Unnamed-code calculations at the r2SCAN+SOC level gave the defect formation energy and maximum shift of a host atom of 9 point defects in crystals that contain aluminium shown in the table.

```json
[
  {"crystal": "Al2WMo5", "crystal structure": "P-4m2", "defect": "W vacancy, cell of 31 atoms", "defect formation energy (eV)": 3.4, "max. shift of a host atom (Å)": 0.090},
  {"crystal": "Ti3Al2Mo", "crystal structure": "P-3m1", "defect": "Al vacancy, cell of 53 atoms", "defect formation energy (eV)": 2.9, "max. shift of a host atom (Å)": 0.273},
  {"crystal": "Al3Rh2Ru", "crystal structure": "P4/mmm", "defect": "B interstitial, cell of 25 atoms", "defect formation energy (eV)": 2.3, "max. shift of a host atom (Å)": 0.488},
  {"crystal": "Ti4Al5Ag", "crystal structure": "P4/mmm", "defect": "Ti vacancy (site 2 of 2), cell of 39 atoms", "defect formation energy (eV)": 1.9, "max. shift of a host atom (Å)": 0.101},
  {"crystal": "Al4Co2CuRu", "crystal structure": "I4/mmm", "defect": "Ru vacancy, cell of 31 atoms", "defect formation energy (eV)": 1.6, "max. shift of a host atom (Å)": 0.034},
  {"crystal": "Ti4Al2WC3", "crystal structure": "R3m", "defect": "Al-on-W antisite, cell of 40 atoms", "defect formation energy (eV)": 1.0, "max. shift of a host atom (Å)": 0.038},
  {"crystal": "Zr3AlIn2", "crystal structure": "P4/mmm", "defect": "H interstitial, cell of 25 atoms", "defect formation energy (eV)": -0.1, "max. shift of a host atom (Å)": 0.120},
  {"crystal": "La3AlO", "crystal structure": "Pm-3m", "defect": "H interstitial, cell of 41 atoms", "defect formation energy (eV)": -0.2, "max. shift of a host atom (Å)": 0.108},
  {"crystal": "Sr3NbAl2O9", "crystal structure": "P-3m1", "defect": "Nb-on-Al antisite, cell of 45 atoms", "defect formation energy (eV)": -3.8, "max. shift of a host atom (Å)": 0.129}
]
```

The defect formation energy ranges from -3.8 eV for the Nb-on-Al antisite in Sr3NbAl2O9 to 3.4 eV for the W vacancy in Al2WMo5. Comparing the maximum shift of a host atom with the defect formation energy for these crystals gives no clear relation. The energies listed are for neutral defects, where atoms are exchanged with the pure elements.